Take 9 crystals of space group Fmm2. Their Poisson's ratio, longitudinal speed of sound and density were worked out with PET-OMat-S in UPET 0.3.1, and that is what the table shows. Keep in mind that the mean atomic mass is fixed by the formula and isn't calculated.

| crystal | Poisson's ratio | mean atomic mass (u) | longitudinal speed of sound (km/s) | density (g/cm³) |
|---|---|---|---|---|
| Al2In2Sb3As | 0.27 | 90.48 | 4.05 | 4.79 |
| In2CdSnAs2P2 | 0.27 | 84.07 | 4.19 | 5.00 |
| Cs2Cu2IBr5 | 0.29 | 91.93 | 2.01 | 4.41 |
| Al6Ag2AsP3Te4 | 0.32 | 65.99 | 4.56 | 4.21 |
| Al6Ag2As3PTe4 | 0.33 | 71.49 | 4.29 | 4.42 |
| Cs2Ag2IBr5 | 0.34 | 100.80 | 1.89 | 4.57 |
| Al2Ni3Cu2Rh | 0.34 | 57.51 | 5.59 | 7.84 |
| AlCu2Sn3 | 0.36 | 85.03 | 3.50 | 7.14 |
| Al3InCu2 | 0.38 | 53.81 | 4.49 | 5.52 |

Al2Ni3Cu2Rh comes out with the highest longitudinal speed of sound in the table, 5.59 km/s, while Cs2Ag2IBr5 has the lowest, 1.89 km/s. Looking across the table, a higher longitudinal speed of sound tends to come with a lower mean atomic mass. An exception is Al2In2Sb3As: its longitudinal speed of sound is higher than that of AlCu2Sn3 (4.05 km/s against 3.50 km/s), yet its mean atomic mass is higher (90.48 u against 85.03 u). The 6 crystals that contain aluminium have a mean longitudinal speed of sound of 4.41 km/s, while the others average 2.70 km/s.